# Band gaps of crystals that contain lead

The table below lists the band gaps of 11 crystals that contain lead, calculated with HSE06 in the unnamed code. Structural relaxation was done beforehand, with r2SCAN. The mean atomic mass needs no calculation, since it follows from the formula alone.

| crystal | structure | mean atomic mass (u) | band gap (eV) |
|---|---|---|---|
| BaCu2PbTe4 | Imma | 122.75 | 0.0 |
| In3Ru2Pb | Fmmm | 125.63 | 0.0 |
| In3Ru2Pb | Pmna | 125.63 | 0.0 |
| HgPbTeSe | Pmm2 | 153.59 | 0.4 |
| HgPb3Se4 | R-3m | 142.26 | 0.8 |
| Pb3O4 | Pbam | 97.94 | 1.9 |
| HfPbBi2O6 | Pmm2 | 89.96 | 2.0 |
| ZrPbBi2O6 | Pmm2 | 81.24 | 2.1 |
| TiPbBi2O6 | Pmm2 | 76.90 | 2.6 |
| SrTi2PbO6 | Amm2 | 48.65 | 3.6 |
| HfSnPb2O6 | P4/mmm | 80.76 | 3.6 |

There is a general tendency for the mean atomic mass to fall as the band gap rises: a larger band gap mostly goes with a lower mean atomic mass. The trend does not hold everywhere. Compare HgPb3Se4 and BaCu2PbTe4, with a band gap of 0.8 eV and 0.0 eV respectively. Although HgPb3Se4 has the larger band gap, its mean atomic mass of 142.26 u is higher than the 122.75 u found for BaCu2PbTe4. The 6 crystals that contain oxygen have a mean band gap of 2.6 eV, compared with 0.2 eV for the others.